### Calculated shear modulus, Poisson's ratio, density and formation energy for crystals that contain lutetium

For 11 crystals that contain lutetium I calculated the shear modulus, Poisson's ratio, density and formation energy with MACE-MPA-0+D3(BJ), using MACE. The results are in the table.

| crystal | shear modulus (GPa) | Poisson's ratio | density (g/cm³) | formation energy (eV/atom) |
|---|---|---|---|---|
| Lu2GaInSe6 (P-6m2) | 12.5 | 0.404 | 6.371 | −1.068 |
| Lu4S5O (C2) | 29.7 | 0.348 | 6.916 | −2.389 |
| Lu2InSbO6 (R3) | 35.4 | 0.364 | 8.310 | −2.704 |
| Lu2GaBiO6 (P-6m2) | 46.2 | 0.365 | 8.675 | −2.705 |
| LuGaO3 (R32) | 73.6 | 0.325 | 8.371 | −2.922 |
| LuAl2GaO6 (R3) | 95.4 | 0.294 | 6.587 | −3.082 |
| LuAl3O6 (Cm) | 75.7 | 0.302 | 5.414 | −3.327 |
| Lu2TaNbO8 (P2) | 64.8 | 0.314 | 8.826 | −3.436 |
| La2LuAlO6 (C2/m) | 66.4 | 0.331 | 7.617 | −3.657 |
| LuYO3 (P2_1/m) | 52.4 | 0.352 | 7.959 | −3.807 |
| Lu3YO6 (R3) | 76.1 | 0.291 | 8.636 | −3.877 |

Lu2GaInSe6 has the highest Poisson's ratio in the table, 0.404, and Lu3YO6 has the lowest Poisson's ratio, 0.291. As a rule in this table, a higher shear modulus goes together with a lower Poisson's ratio. An exception is Lu2GaBiO6: its shear modulus is higher than that of Lu4S5O (46.2 GPa against 29.7 GPa), yet its Poisson's ratio is higher (0.365 against 0.348). Taking only the 3 crystals that contain aluminium, I get a mean Poisson's ratio of 0.309, against 0.345 for all other entries.

Calculations of this kind leave open whether all these crystals can be made. Some of them exist only on paper.